For 11 crystals with the rock-salt structure, we calculated the density of states near the Fermi level and Fermi velocity with r2SCAN, using GPAW 26.7.0. The results are collected in the following table. Before these calculations, all structures were relaxed with PBE. Unlike the other columns, the mean atomic mass is simply worked out from the formula.

```
crystal  DOS within 0.2 eV of the Fermi level (states/eV per atom)  mean Fermi velocity (×10⁵ m/s)  mean atomic mass (u)
NiH                                                           0.40                             4.3                 29.85
TiN                                                           0.41                             7.2                 30.94
NbC                                                           0.36                             8.4                 52.46
ZrN                                                           0.32                            10.5                 52.62
NbN                                                           0.44                             8.9                 53.46
InP                                                           0.51                             7.0                 72.90
HfN                                                           0.30                            11.0                 96.25
TaC                                                           0.31                             9.9                 96.48
HfP                                                           0.40                             9.1                104.73
InTe                                                          0.48                             9.4                121.21
LaTe                                                          0.67                             6.8                133.25
```

Crystals with a higher density of states near the Fermi level mostly have a lower Fermi velocity. InTe and NiH go against this tendency. With a density of states near the Fermi level of 0.48 states/eV per atom, InTe is above NiH (0.40 states/eV per atom), while the Fermi velocity of InTe, 9.4 ×10⁵ m/s, is higher than that of NiH, 4.3 ×10⁵ m/s. LaTe has the highest density of states near the Fermi level of all entries (0.67 states/eV per atom), while HfN has the lowest (0.30 states/eV per atom).